# Table of lattice parameter c and shear modulus for crystals of space group R3m that contain selenium

Here we compare 10 crystals of space group R3m that contain selenium. For each one the table gives the lattice parameter c and shear modulus. The values come from PBE+D3(BJ) calculations in GPAW.

```
crystal,c (Å),shear modulus (GPa)
InSbTeSe2,27.947,14.2
BiSbTe2Se,29.267,25.0
GaSe,23.806,19.6
ReSeS,18.904,33.3
BiSbTeSe2,28.717,24.9
Sb2TeSeS,28.139,26.4
BiSbSe3,28.196,25.6
BiAsTe2Se,28.832,27.8
InSbSe3,27.611,17.4
SbAsTeSe2,27.950,28.0
```

The shear modulus ranges from 14.2 GPa for InSbTeSe2 to 33.3 GPa for ReSeS. In this table the lattice parameter c and the shear modulus show no clear relation. InSbSe3 and SbAsTeSe2 match closely in lattice parameter c, at 27.611 Å and 27.950 Å. In shear modulus they differ clearly, with 17.4 GPa and 28.0 GPa.